**Change in volume per atom and maximum gap near the Fermi level for a set of tungsten-doped crystals that contain oxygen**

Here we give the change in volume per atom and maximum gap near the Fermi level of 6 tungsten-doped crystals that contain oxygen. The values come from HSE06 calculations in the unnamed plane-wave code.

```
crystal  crystal structure                     defect  change in volume (%)  max. gap near the Fermi level (eV)
BaMoO4              I4_1/a  W-doped, cell of 24 atoms                  0.18                               5.787
MgMoO4                C2/m  W-doped, cell of 24 atoms                  0.25                               5.440
Sr2TiO4             I4/mmm  W-doped, cell of 63 atoms                  0.69                               3.088
Si2N2O              Cmc2_1  W-doped, cell of 60 atoms                  1.58                               2.718
TiO2                  Pnma  W-doped, cell of 24 atoms                  1.63                               2.620
LaVO4               P2_1/c  W-doped, cell of 24 atoms                  1.18                               2.358
```

- The change in volume per atom ranges from 0.18 % for W-doped BaMoO4 to 1.63 % for W-doped TiO2.
- As a rule, the maximum gap near the Fermi level is smaller where the change in volume per atom is larger. The rule does not always hold.
- W-doped LaVO4 and W-doped Si2N2O are a counterexample. With 1.58 % against 1.18 %, W-doped Si2N2O has the larger change in volume per atom. But its maximum gap near the Fermi level is larger: 2.718 eV, against 2.358 eV for W-doped LaVO4.